Computed distance to the site's neighbours, change in volume per atom and substitution energy for chlorine-doped crystals

Below are 16 chlorine-doped crystals with their distance to the site's neighbours, change in volume per atom and substitution energy. All values were calculated with PET-MAD-S 1.6 using UPET 0.3.1.

| crystal | crystal structure | defect | mean distance to neighbours (Å) | change in volume (%) | substitution energy (eV) |
|---|---|---|---|---|---|
| MoB2 | P6/mmm | Cl-doped, cell of 24 atoms | 2.40 | 10.9 | 3.88 |
| W2MoN3 | R32 | Cl-doped, cell of 24 atoms | 2.44 | 5.5 | 4.12 |
| HfTaC2 | R-3m | Cl-doped, cell of 28 atoms | 2.54 | 3.6 | 1.41 |
| Hf2TiCN2 | P3m1 | Cl-doped, cell of 24 atoms | 2.43 | 3.5 | 2.18 |
| Zr2W2C3 | R3m | Cl-doped, cell of 28 atoms | 2.51 | 3.1 | 1.71 |
| ZrHf2CN2 | P3m1 | Cl-doped, cell of 24 atoms | 2.49 | 2.9 | 2.26 |
| ZnCd2Hg3Te3S3 | Cm | Cl-doped, cell of 36 atoms | 2.31 | 2.0 | -0.60 |
| Zn3CdTe2SeS | Cm | Cl-doped, cell of 32 atoms | 2.76 | 1.8 | 0.37 |
| HfTaB2 | P4/mmm | Cl-doped, cell of 32 atoms | 2.51 | 1.8 | -1.04 |
| Nb5C2N3 | P-6m2 | Cl-doped, cell of 40 atoms | 2.39 | 1.5 | 0.45 |
| NiSbS | P2_13 | Cl-doped, cell of 24 atoms | 2.56 | 1.3 | 0.39 |
| TiSn3Se2S6 | Cm | Cl-doped, cell of 24 atoms | 2.72 | 0.7 | -1.28 |
| ZrSiS | P4/nmm | Cl-doped, cell of 24 atoms | 2.78 | 0.6 | 0.50 |
| La2SeS | P4/mmm | Cl-doped, cell of 32 atoms | 3.13 | 0.4 | 1.13 |
| In2IBr | Amm2 | Cl-doped, cell of 24 atoms | 2.77 | -0.5 | -0.15 |
| ZrTe | WC type | Cl-doped, cell of 36 atoms | 2.86 | -1.3 | 0.63 |

The largest change in volume per atom in the table belongs to Cl-doped MoB2, at 10.9 %, and the smallest change in volume per atom belongs to Cl-doped ZrTe, at -1.3 %. There is a general tendency here: the distance to the site's neighbours is mostly smaller where the change in volume per atom is larger. Compare Cl-doped HfTaC2 with Cl-doped Nb5C2N3. Although the change in volume per atom of Cl-doped HfTaC2 is larger (3.6 % against 1.5 %), its distance to the site's neighbours is larger, at 2.54 Å against 2.39 Å. A further case is Cl-doped W2MoN3 compared with Cl-doped ZnCd2Hg3Te3S3. With 5.5 % against 2.0 %, the change in volume per atom of Cl-doped W2MoN3 is larger, yet its distance to the site's neighbours is larger: 2.44 Å for Cl-doped W2MoN3 and 2.31 Å for Cl-doped ZnCd2Hg3Te3S3. The defects are neutral, and their energies are for atoms exchanged with the pure elements.